This table holds elastic constant C44, shear modulus, Debye temperature and longitudinal speed of sound for 8 crystals of space group P4/mmm. The calculations used PET-OMat-S as implemented in UPET 0.3.1.

| crystal | C44 (GPa) | shear modulus (GPa) | elastic Debye temperature (K) | longitudinal speed of sound (km/s) |
|---|---|---|---|---|
| Ti3NbN4 | 108.50 | 140.5 | 741 | 8.7 |
| YScN2 | 135.51 | 130.3 | 703 | 8.2 |
| CsYHf2O6 | 59.51 | 83.6 | 445 | 5.9 |
| AlCu2W | 137.43 | 82.6 | 393 | 5.2 |
| TiNi2W | 101.60 | 70.0 | 358 | 5.1 |
| FeCo6Pt | 122.75 | 86.8 | 413 | 4.9 |
| Ta3W | 37.47 | 40.3 | 199 | 3.9 |
| PtGeTeSe | 16.04 | 32.3 | 226 | 3.7 |

Crystals with a higher longitudinal speed of sound mostly have a higher Debye temperature as well. AlCu2W is an exception. Its longitudinal speed of sound is higher than that of FeCo6Pt (5.2 km/s against 4.9 km/s), but its Debye temperature is lower (393 K against 413 K). The highest longitudinal speed of sound is found for Ti3NbN4 (8.7 km/s), the lowest longitudinal speed of sound for PtGeTeSe (3.7 km/s).